Calculated density, Young's modulus, elastic constant C11 and Debye temperature of crystals of space group P-3m1 that contain sulfur

This exercise uses 9 crystals of space group P-3m1 that contain sulfur. Their density, Young's modulus, elastic constant C11 and Debye temperature come from calculations with PET-OMat-S in UPET 0.3.1.

| crystal | density (g/cm³) | Young's modulus (GPa) | C11 (GPa) | elastic Debye temperature (K) |
|---|---|---|---|---|
| MgZn2Se2S | 5.02 | 87 | 109.0 | 324.60 |
| Ge3SeS2 | 4.76 | 86 | 100.5 | 320.82 |
| SnPb2S3 | 6.61 | 68 | 88.2 | 223.69 |
| MgPb2Se2S | 6.71 | 67 | 78.6 | 220.66 |
| Pb3SeS2 | 7.55 | 64 | 79.0 | 198.93 |
| Sn3SeS2 | 5.33 | 62 | 84.7 | 238.00 |
| SrAg2S2 | 5.39 | 59 | 92.1 | 239.58 |
| Ba3SeS2 | 4.41 | 58 | 68.1 | 231.05 |
| LiCu4S4 | 4.45 | 44 | 123.9 | 251.35 |

- The density ranges from 4.41 g/cm³ for Ba3SeS2 to 7.55 g/cm³ for Pb3SeS2.
- As a rule, the density is lower in the crystals whose Debye temperature is higher. The rule is not strict.
- The trend has exceptions. One is MgZn2Se2S. Its Debye temperature is 324.60 K, above the 231.05 K of Ba3SeS2. But its density, 5.02 g/cm³, is higher than the 4.41 g/cm³ of Ba3SeS2.
- On average, the density is 6.96 g/cm³ for the crystals that contain lead, of which there are 3. It is 4.89 g/cm³ for the rest.
- The series Ge3SeS2 4.76 g/cm³, Sn3SeS2 5.33 g/cm³, Pb3SeS2 7.55 g/cm³ changes one element down a group. The density increases at each step.